We calculated the product of resistivity and mean free path, mean nearest-neighbour distance, basal-plane phonon-limited resistivity at 300 K and basal-plane Drude plasma energy of 11 crystals of space group P4/mmm with r2SCAN, using the unnamed code, and collected the results in the table below.

| crystal | resistivity × mean free path (×10⁻¹⁶ Ω m²) | mean nearest-neighbour distance (Å) | basal-plane phonon-limited resistivity at 300 K (μΩ cm) | basal-plane Drude plasma energy (eV) |
|---|---|---|---|---|
| CoW | 7.797 | 2.62 | 6.76 | 7.07 |
| NbMoSi4 | 22.475 | 2.63 | 14.08 | 4.24 |
| CuPt | 6.952 | 2.64 | 5.83 | 7.14 |
| HfNbGe2 | 13.323 | 2.66 | 67.02 | 4.12 |
| In4NiCu | 9.997 | 2.68 | 5.08 | 7.67 |
| TaAl2Cu | 15.748 | 2.73 | 7.97 | 4.99 |
| RhW | 7.830 | 2.74 | 7.24 | 7.45 |
| IrW | 8.280 | 2.76 | 7.48 | 7.65 |
| Ta2WMo3 | 8.628 | 2.76 | 4.25 | 7.17 |
| In4AuPd | 10.791 | 2.79 | 6.68 | 7.65 |
| ZrTaAl2 | 11.806 | 2.88 | 14.34 | 5.36 |

Of all the crystals listed, HfNbGe2 has the highest basal-plane phonon-limited resistivity at 300 K at 67.02 μΩ cm, while Ta2WMo3 has the lowest at 4.25 μΩ cm. The basal-plane phonon-limited resistivity at 300 K and the basal-plane Drude plasma energy mostly move in opposite directions here. A crystal with a higher basal-plane phonon-limited resistivity at 300 K usually has a lower basal-plane Drude plasma energy. The trend does not hold for IrW and CuPt. The basal-plane phonon-limited resistivity at 300 K is 7.48 μΩ cm for IrW and 5.83 μΩ cm for CuPt, while the basal-plane Drude plasma energy is 7.65 eV for IrW, which is higher than the 7.14 eV of CuPt. Likewise, In4AuPd has a higher basal-plane phonon-limited resistivity at 300 K than Ta2WMo3 (6.68 μΩ cm vs. 4.25 μΩ cm) but a basal-plane Drude plasma energy that is higher (7.65 eV vs. 7.17 eV). We can follow one group of the periodic table in the series CoW 6.76 μΩ cm, RhW 7.24 μΩ cm, IrW 7.48 μΩ cm. With each step down, the basal-plane phonon-limited resistivity at 300 K rises.